This table covers 6 point defects in crystals that contain selenium. Its columns give the defect formation energy, gap between filled and empty levels and maximum shift of a host atom. The numbers come from r2SCAN+D3(BJ) calculations run in the unnamed code.

```
crystal      crystal structure                                                       defect  defect formation energy (eV)  gap between filled and empty levels (eV)  max. shift of a host atom (Å)
MoSeS                       Cm          Mo vacancy (next to 2 S and 4 Se), cell of 23 atoms                           5.6                                     0.196                           0.49
W2Mo3Se7S3                  Cm            S-on-Mo antisite (next to 6 Se), cell of 30 atoms                           5.2                                     0.175                           0.15
Bi4Te3Se3                  R3m            Te-on-Bi antisite (site 3 of 4), cell of 30 atoms                           1.5                                     0.000                           0.19
Bi2TeSe2                  R-3m                          Bi-on-Se antisite, cell of 35 atoms                           1.3                                     0.000                           0.11
Se                      P3_121                            Se interstitial, cell of 28 atoms                           1.3                                     0.962                           0.98
Ga3InTe2Se2               P3m1  In-on-Ga antisite (next to 1 Ga and 3 Te), cell of 32 atoms                           0.2                                     0.542                           0.19
```

A pattern appears when we sort by gap between filled and empty levels. As the gap between filled and empty levels becomes larger, the maximum shift of a host atom mostly becomes larger. Some crystals may break the pattern. Be careful with this trend. For the S-on-Mo antisite in W2Mo3Se7S3, the gap between filled and empty levels is 0.175 eV and the maximum shift of a host atom is 0.15 Å. For the Te-on-Bi antisite in Bi4Te3Se3, the gap between filled and empty levels is 0.000 eV and the maximum shift of a host atom is 0.19 Å. Here the larger gap between filled and empty levels comes with a maximum shift of a host atom that is smaller. The defect energies are for atoms exchanged with the pure elements. All of the defects are neutral.